# The effective hole mass, volume per atom and density of crystals of four elements

For 11 crystals of four elements, we calculated the effective hole mass, volume per atom and density with PBEsol, using VASP. The results are collected in the table that follows.

```
crystal      structure  hole mass (mₑ)  volume per atom (Å³)  density (g/cm³)
Al2InAsP2           Cm           0.262                22.761             3.72
ScInAg2S4          I-4           1.997                23.535             4.44
Mg2GaAgSe4      Pmn2_1           0.447                25.262             4.45
Mg3Zn3Te5Se       P31m           0.324                29.472             4.63
CaZnSnSe4         Aem2           1.838                27.162             4.72
ScAl3In2N6        P3m1           0.580                12.733             4.78
Sc2AlInN4         Cmmm           0.292                10.858             5.50
AlGaAg2O4           Pc           3.323                12.976             6.02
Zr2HfSiO8           Pm           2.024                11.420             6.26
LaTi2AgO6       P4/mmm           1.431                11.564             6.30
Zr2HfSiO8          I-4           2.041                10.550             6.78
```

The highest density belongs to Zr2HfSiO8 (I-4) (6.78 g/cm³), while Al2InAsP2 has the lowest (3.72 g/cm³). On the whole, the density and the volume per atom move in opposite directions: where the density is higher, the volume per atom is usually smaller. Compare Mg3Zn3Te5Se and Al2InAsP2: the density is higher for Mg3Zn3Te5Se (4.63 g/cm³, against 3.72 g/cm³), while the volume per atom is larger (29.472 Å³, against 22.761 Å³). The atoms of Mg3Zn3Te5Se occupy more space than those of Al2InAsP2, yet Mg3Zn3Te5Se is still the denser crystal. This is because its atoms are heavier on average: 82.17 u for Mg3Zn3Te5Se against 50.94 u for Al2InAsP2. A further exception appears with CaZnSnSe4 and ScInAg2S4. The density of CaZnSnSe4 is higher, at 4.72 g/cm³ compared with 4.44 g/cm³ for ScInAg2S4, but its volume per atom, 27.162 Å³, is larger than that of ScInAg2S4, which is 23.535 Å³. Of the two, CaZnSnSe4 is the denser even though its atoms take up more room. The explanation lies entirely in their mass: the atoms of CaZnSnSe4 weigh 77.15 u on average, against 62.97 u for ScInAg2S4. On average, the density is 6.34 g/cm³ for the 4 crystals that contain oxygen and 4.61 g/cm³ for the remaining ones. Compare CaZnSnSe4 and ScAl3In2N6. Their density hardly differs, at 4.72 g/cm³ and 4.78 g/cm³, while their volume per atom is clearly apart, at 27.162 Å³ and 12.733 Å³.